Using the unnamed code with r2SCAN+SOC, we computed the density of states near the Fermi level and work function of 9 films with (10-10) faces. The table summarizes the results. Prior to these calculations, each structure was relaxed using r2SCAN.

| crystal | crystal structure | film | DOS within 0.2 eV of the Fermi level (states/eV per atom) | work function (eV) |
|---|---|---|---|---|
| ZrHfSn(10-10) | P-62m | 6.7 Å | 1.29 | 3.94 |
| Zr6ZnSb2(10-10) | P-62m | 13.2 Å | 0.93 | 3.67 |
| HfGaNi(10-10) | P-62m | 5.9 Å | 0.91 | 4.09 |
| YMgAg(10-10) | P-62m | 19.6 Å | 0.88 | 3.21 |
| Zr3Ti3SiGe2(10-10) | P-62m | 12.1 Å | 0.83 | 3.52 |
| Ti3In3Ir2(10-10) | P-62m | 6.3 Å | 0.77 | 4.32 |
| Mo2C(10-10) | P-31m | 18.0 Å | 0.70 | 4.39 |
| Zr6GeBi2(10-10) | P-62m | 19.8 Å | 0.62 | 3.72 |
| Zn5Au(10-10) | P-62m | 12.4 Å | 0.22 | 3.87 |

For these crystals, knowing the density of states near the Fermi level says little about the work function. In this set, the density of states near the Fermi level is highest for ZrHfSn(10-10) (1.29 states/eV per atom) and lowest for Zn5Au(10-10) (0.22 states/eV per atom).